### Fermi velocities of crystals of three elements from calculation

We calculated the Fermi velocities of 9 crystals of three elements with AM05 in VASP. The results are collected in the table. The structures used here had been relaxed with LDA in a previous step. Only the chemical formula is needed for the mean atomic mass, so it is not a result of the calculations.

| crystal | structure | mean atomic mass (u) | mean Fermi velocity (×10⁵ m/s) |
|---|---|---|---|
| Zn2TeSe | R-3m | 84 | 6.498 |
| Ti2InAg | P4mm | 80 | 2.566 |
| WMoN2 | Pmm2 | 77 | 5.533 |
| TaMoN2 | P-3m1 | 76 | 6.325 |
| ZrTiGe2 | Amm2 | 71 | 3.646 |
| Cu2IN | I-4m2 | 67 | 3.501 |
| VWN2 | Pmm2 | 66 | 4.086 |
| CoPdO2 | R-3m | 49 | 5.070 |
| Ti2CN | R-3m | 30 | 6.201 |

A plot of the Fermi velocity against the mean atomic mass would show no clear trend for this set. Zn2TeSe shows the highest Fermi velocity in the table, 6.498 ×10⁵ m/s, while Ti2InAg shows the lowest, 2.566 ×10⁵ m/s.